# Maximum atomic spin moments across a set of crystals that contain vanadium

For 15 crystals that contain vanadium, the maximum atomic spin moments were calculated with HSE06 using the unnamed code, and the results are collected in the following table. The crystal structures were not relaxed with the method used for the properties but, in a preceding step, with PBE. The mean atomic mass listed in the table is obtained from the formula, not from the calculations.

| crystal | structure | max. spin moment of an atom (μB) | mean atomic mass (u) |
|---|---|---|---|
| VSn11O24 | Pmm2 | 0.595 | 48.35 |
| SrVZnO4 | I4mm | 0.748 | 38.28 |
| HfVO4 | I4_1md | 0.814 | 48.90 |
| VO2 | C2/m | 0.818 | 27.65 |
| TiVO4 | C2/c | 0.843 | 27.13 |
| Hf3VO8 | P-4m2 | 0.875 | 59.53 |
| VO2 | fluorite | 1.046 | 27.65 |
| V3MoO8 | Cm | 1.187 | 31.40 |
| VNCl | Cmmm | 1.198 | 33.47 |
| Ti2TaVO8 | P1 | 1.503 | 37.97 |
| VWSe4 | Cmmm | 1.700 | 91.78 |
| VCuS2 | P-3m1 | 1.753 | 44.65 |
| LiVS2 | P-3m1 | 1.760 | 30.50 |
| V2MnCuO7 | C2 | 3.304 | 30.21 |
| GdVO4 | I4_1/amd | 6.898 | 45.36 |

No clear relation between the mean atomic mass and the maximum atomic spin moment is apparent in this table. The maximum atomic spin moment ranges from 0.595 μB for VSn11O24 to 6.898 μB for GdVO4.